The table below lists the distance to the site's neighbours and change in volume per atom of 13 point defects in crystals that contain silicon, all calculated with SevenNet-l3i5 in SevenNet 0.13.0.

| crystal | crystal structure | defect | mean distance to neighbours (Å) | change in volume (%) |
|---|---|---|---|---|
| Zr6Co4Si5Ge | Cm | 16.7% V | 2.998 | −3.041 |
| CoSi | P2_13 | 12.5% Be | 2.530 | −1.489 |
| Si | diamond | O-doped, cell of 54 atoms | 2.284 | −0.778 |
| Si6Ge5C | P3m1 | V-doped, cell of 36 atoms | 2.397 | −0.039 |
| W2SiGeO8 | Cmmm | 12.5% N | 1.779 | −0.017 |
| SiC | wurtzite | Fe-doped, cell of 36 atoms | 1.945 | 0.324 |
| Cu2HgSiTe4 | I-42m | Ge-doped, cell of 40 atoms | 2.662 | 0.514 |
| VCoSi | half-Heusler | 25% Ti | 2.399 | 1.535 |
| CdCu2SiSe4 | I-4 | 25% Mn | 2.516 | 2.075 |
| Pd4Pt2Si3 | Amm2 | 8.33% Sb | 2.670 | 2.445 |
| ZrHfTi2Si8 | Pm | Ag-doped, cell of 24 atoms | 2.810 | 2.495 |
| Co3PdSi4 | R3 | 25% Ga | 2.656 | 3.170 |
| TiSiC2 | P3m1 | 16.7% In | 2.190 | 3.584 |

Of all the entries, Zr6Co4Si5Ge with 16.7% V has the smallest change in volume per atom (−3.041 %), while TiSiC2 with 16.7% In has the largest (3.584 %). In this table I can't see any clear relation between change in volume per atom and distance to the site's neighbours. Among the 3 crystals that contain germanium, the mean change in volume per atom is −1.032 %. The remaining crystals give 1.387 %.